In this example, VASP and PW91 were used to calculate the density and volume per atom for 13 crystals with the zinc-blende structure, and the results are collected in the table below. Keep in mind that the mean atomic mass needs no calculation of this kind, since the formula already fixes it.

```
crystal,mean atomic mass (u),density (g/cm³),volume per atom (Å³)
SiC,20.05,3.17,10.5
HgSe,139.78,7.53,30.8
InP,72.90,4.58,26.4
BeTe,68.31,4.98,22.8
InAs,94.87,5.32,29.6
GaF,44.36,3.26,22.6
GaAs,72.32,5.06,23.7
GaSb,95.74,5.30,30.0
CdTe,120.00,5.50,36.2
GaP,50.35,4.01,20.8
ZnS,48.72,4.01,20.2
AlAs,50.95,3.60,23.5
BAs,42.87,5.09,14.0
```

One trend stands out: when the volume per atom is larger, the mean atomic mass is in most cases higher too. Exceptions do occur, such as GaF compared with GaP. With 22.6 Å³ against 20.8 Å³, GaF has the larger volume per atom, but its mean atomic mass (44.36 u) is lower than that of GaP (50.35 u).